We start with 12 point defects in crystals that contain zinc. Their distance to the site's neighbours, change in volume per atom and substitution energy were calculated with PET-OMat-S in UPET, and the table shows the results.

\begin{tabular}{lrrrrr}
\hline
crystal & crystal structure & defect & mean distance to neighbours (Å) & change in volume (\%) & substitution energy (eV) \\
\hline
Zn2In2CdO6 & R3m & Mg-doped, cell of 44 atoms & 2.0709 & -0.12 & -2.52 \\
Y2ZnPt & P4/mmm & Al-doped, cell of 32 atoms & 3.2860 & 0.14 & -0.04 \\
Zn5TeS4 & R3m & Se-doped, cell of 30 atoms & 2.4808 & 1.08 & 0.19 \\
ZnHg2Te3 & C2 & Au-doped, cell of 24 atoms & 2.6448 & -2.48 & 0.33 \\
Zn2CdSe3 & P3m1 & Al-doped, cell of 24 atoms & 2.4781 & 1.09 & 0.36 \\
Zn3CdSO3 & Pm & Sb-doped, +1.5\% biaxial strain in the (001) plane, cell of 32 atoms & 2.3645 & 1.03 & 0.78 \\
ZnCd2S3 & P3m1 & Hg-doped, cell of 24 atoms & 2.5716 & 0.23 & 1.07 \\
KZnP & P6\_3/mmc & In-doped, −1\% biaxial strain in the (0001) plane, cell of 24 atoms & 2.4638 & 1.58 & 1.13 \\
Zn4TeS3 & P-43m & Sb-doped, cell of 32 atoms & 2.5286 & 0.51 & 1.72 \\
ZnSiN2 & Pna2\_1 & Ge-doped, cell of 32 atoms & 1.8628 & 1.33 & 2.47 \\
MgZnAl4S8 & F-43m & Ni-doped, cell of 28 atoms & 2.3946 & -0.71 & 2.58 \\
CaZnF4 & Cmmm & Ag-doped, cell of 24 atoms & 2.2614 & -0.35 & 8.47 \\
\hline
\end{tabular}

At one end of the range is In-doped KZnP, whose change in volume per atom is largest in the table at 1.58 %, and at the other end is Au-doped ZnHg2Te3, whose change in volume per atom is smallest, at -2.48 %. If you compare the distance to the site's neighbours with the change in volume per atom crystal by crystal, no clear trend appears.

The defect energies in this report are for neutral defects, with atoms exchanged with the pure elements.